Crystals that contain ruthenium: calculated volume per atom, refractive index at 589 nm and formation energy

The volume per atom, refractive index at 589 nm and formation energy shown here for 6 crystals that contain ruthenium were not measured but calculated, with r2SCAN as implemented in VASP 6.6.1. The mean atomic mass given in the table was not a result of the calculations but followed directly from the chemical formula.

```
crystal    structure  volume per atom (Å³)  mean atomic mass (u)  refractive index at 589 nm  formation energy (eV/atom)
RuSi2         P4/mmm                 14.30                    52                         3.4                       -0.40
FeRuSi4       P4/mmm                 13.32                    45                         3.9                       -0.26
FeRuSi4         Pmma                 13.30                    45                         4.0                       -0.29
TaRuPb2O6     P4/mmm                 12.97                    79                         3.0                       -1.85
SrCaRu2O6     P4/mmm                 12.04                    43                         1.8                       -2.02
RuO2          rutile                 10.43                    44                         0.5                       -1.22
```

Among these crystals, RuO2 had the lowest refractive index at 589 nm (0.5) and FeRuSi4 (Pmma) the highest (4.0). A tendency was apparent for the refractive index at 589 nm to be higher in crystals whose formation energy was higher.

A comparison of FeRuSi4 (P4/mmm) and FeRuSi4 (Pmma) gave a contrary result: FeRuSi4 (P4/mmm) had a higher formation energy (-0.26 eV/atom, against -0.29 eV/atom for FeRuSi4 (Pmma)), but its refractive index at 589 nm was lower (3.9, against 4.0). A mean refractive index at 589 nm of 1.8 was found for the 3 crystals that contain oxygen, and one of 3.8 for the rest.